The following values of the elastic constant C13 and lattice parameter a refer to 7 crystals of space group P-3m1 that contain sulfur and were obtained from r2SCAN calculations performed with the unnamed plane-wave code. While the other quantities are calculated, the mean atomic mass is fixed by the chemical formula.

```
crystal   mean atomic mass (u)  C13 (GPa)  a (Å)
K3NaS2O8                    24         15  5.662
Pb3Te2S                    151         35  4.489
Pb3SeS2                    127         42  4.272
SnPb2S3                    105         44  4.187
Sn3SeS2                     83         43  4.159
Cd3SeS2                     80         54  3.911
Ge3SeS2                     60         42  3.870
```

The highest elastic constant C13 in the table belongs to Cd3SeS2 (54 GPa), the lowest to K3NaS2O8 (15 GPa). A tendency can be seen for the lattice parameter a to be smaller in those crystals whose elastic constant C13 is higher. The tendency does not hold for SnPb2S3 and Ge3SeS2. With an elastic constant C13 of 44 GPa, SnPb2S3 exceeds Ge3SeS2 (42 GPa) in this respect, but its lattice parameter a of 4.187 Å is larger than that of Ge3SeS2, which is 3.870 Å. Separating the 4 crystals that contain selenium from the others gives mean elastic constant C13 values of 45 GPa and 31 GPa respectively.